Using r2SCAN calculations run in VASP, the effective hole mass and mean nearest-neighbour distance were determined for 10 crystals of space group C2. The results are shown below.

| crystal | hole mass (mₑ) | mean nearest-neighbour distance (Å) |
|---|---|---|
| ScInSi2O7 | 2.452 | 1.7140 |
| In5As2P3 | 0.114 | 2.5747 |
| LaY3Ta2Nb2O16 | 1.916 | 1.9635 |
| TiGeSn2Se4S4 | 0.856 | 2.3230 |
| B5As2P3 | 0.254 | 1.9813 |
| Cd4Bi6ICl | 0.275 | 2.8251 |
| Cd2HgTeSeS | 0.138 | 2.6456 |
| Mg2Ge2SbAs2P | 0.198 | 2.4506 |
| Al5As2P3 | 0.330 | 2.3879 |
| Ga5As2P3 | 0.189 | 2.3785 |

In these crystals, a larger effective hole mass generally goes along with a smaller mean nearest-neighbour distance. Comparing Cd4Bi6ICl with Ga5As2P3 shows a departure from the tendency: Cd4Bi6ICl has the larger effective hole mass (0.275 mₑ versus 0.189 mₑ) but the larger mean nearest-neighbour distance (2.8251 Å versus 2.3785 Å). Among all entries, the largest effective hole mass is found for ScInSi2O7 and the smallest effective hole mass for In5As2P3, with values of 2.452 mₑ and 0.114 mₑ respectively.